# Crystals with the rock-salt structure: effective hole mass and effective electron mass

Below you'll find the effective hole mass and effective electron mass of 7 crystals with the rock-salt structure. Everything was calculated in PySCF 2.15.1 at the LDA level. The atomic positions and cells were relaxed with PBEsol first. The mean atomic mass is fixed by the formula alone and isn't an output of the calculations.

```json
[
  {"crystal": "PbTe", "hole mass (mₑ)": 0.09, "electron mass (mₑ)": 0.1, "mean atomic mass (u)": 167.4},
  {"crystal": "ZnO", "hole mass (mₑ)": 0.74, "electron mass (mₑ)": 0.2, "mean atomic mass (u)": 40.7},
  {"crystal": "CaTe", "hole mass (mₑ)": 0.29, "electron mass (mₑ)": 0.3, "mean atomic mass (u)": 83.8},
  {"crystal": "CaSe", "hole mass (mₑ)": 0.36, "electron mass (mₑ)": 0.3, "mean atomic mass (u)": 59.5},
  {"crystal": "RbBr", "hole mass (mₑ)": 1.25, "electron mass (mₑ)": 0.4, "mean atomic mass (u)": 82.7},
  {"crystal": "SrSe", "hole mass (mₑ)": 0.37, "electron mass (mₑ)": 0.4, "mean atomic mass (u)": 83.3},
  {"crystal": "CaS", "hole mass (mₑ)": 0.45, "electron mass (mₑ)": 0.4, "mean atomic mass (u)": 36.1}
]
```

Mean atomic mass and effective hole mass mostly pull in opposite directions in this table. It doesn't hold for RbBr compared with CaS. Its mean atomic mass is higher (82.7 u against 36.1 u), yet its effective hole mass, at 1.25 mₑ, is larger than that of CaS, at 0.45 mₑ. RbBr and SrSe have nearly the same mean atomic mass, 82.7 u and 83.3 u, but their effective hole mass differs clearly: 1.25 mₑ against 0.37 mₑ. In the series CaS 0.45 mₑ, CaSe 0.36 mₑ, CaTe 0.29 mₑ, one element moves down its group, and effective hole mass decreases every time. The range of effective hole mass runs from 0.09 mₑ for PbTe up to 1.25 mₑ for RbBr.